Minimum optical phonon frequency and maximum zone-centre phonon frequency without LO shift of crystals that contain tungsten

Here you find calculated minimum optical phonon frequency and maximum zone-centre phonon frequency without LO shift for 7 crystals that contain tungsten. The method is PBEsol, and the program is the unnamed code. Note the difference: the mean atomic mass is not computed. It is fixed by the formula.

| crystal | structure | mean atomic mass (u) | min. optical phonon at Γ (cm⁻¹) | max. phonon at Γ, no LO shift (cm⁻¹) |
|---|---|---|---|---|
| VWO5 | I4mm | 45.0 | −80 | 976.70 |
| WPb2O5 | C2/m | 84.8 | 25 | 929.02 |
| TiIr2WO8 | Immm | 62.0 | 37 | 744.91 |
| ZrTiW2N2 | Amm2 | 89.1 | −51 | 726.87 |
| TiWGe2 | P4mm | 94.2 | 125 | 333.31 |
| TaW7 | P-4m2 | 183.5 | 101 | 262.46 |
| TaRhW2 | P4/mmm | 162.9 | 104 | 220.53 |

The maximum zone-centre phonon frequency without LO shift spans from 220.53 cm⁻¹ for TaRhW2 to 976.70 cm⁻¹ for VWO5. Compare the mean atomic mass and maximum zone-centre phonon frequency without LO shift columns. Mostly, where the mean atomic mass is higher, the maximum zone-centre phonon frequency without LO shift is lower.

Not all crystals follow it. WPb2O5 has a higher mean atomic mass than TiIr2WO8, 84.8 u versus 62.0 u. Its maximum zone-centre phonon frequency without LO shift, however, is higher: 929.02 cm⁻¹ versus 744.91 cm⁻¹. Take the 3 crystals that contain oxygen. On average, their maximum zone-centre phonon frequency without LO shift is 883.54 cm⁻¹. The other crystals average 385.79 cm⁻¹. Look at the sign of each phonon frequency. The program prints an imaginary frequency as a negative value. Such a value shows that the structure is not stable in this form.